Table of effective electron mass and volume per atom for crystals of three elements

Below are 9 crystals of three elements. For each, the table gives effective electron mass and volume per atom as calculated with LDA in CP2K 2026.2.

```
crystal	structure	electron mass (mₑ)	volume per atom (Å³)
ScAlN2	P4/mmm	0.18	9.7
B4PN3	Pmm2	0.29	10.3
ZrTi3O8	P-4m2	0.59	11.7
MoSeS	P-3m1	0.56	18.3
Al5GaAs6	P3m1	0.11	22.3
HgPbS2	P-4m2	0.24	28.8
Cd5HgTe6	Cm	0.03	33.6
CdGe2I6	P-3m1	0.54	33.9
RbKTe	half-Heusler	0.28	45.1
```

The effective electron mass of ZrTi3O8 is 0.59 mₑ, the largest here. The effective electron mass of Cd5HgTe6 is 0.03 mₑ, the smallest here. The effective electron mass does not follow the volume per atom in any clear way in these data. For Cd5HgTe6 and CdGe2I6, the volume per atom is close (33.6 Å³, 33.9 Å³). The effective electron mass is 0.03 mₑ for Cd5HgTe6 and 0.54 mₑ for CdGe2I6.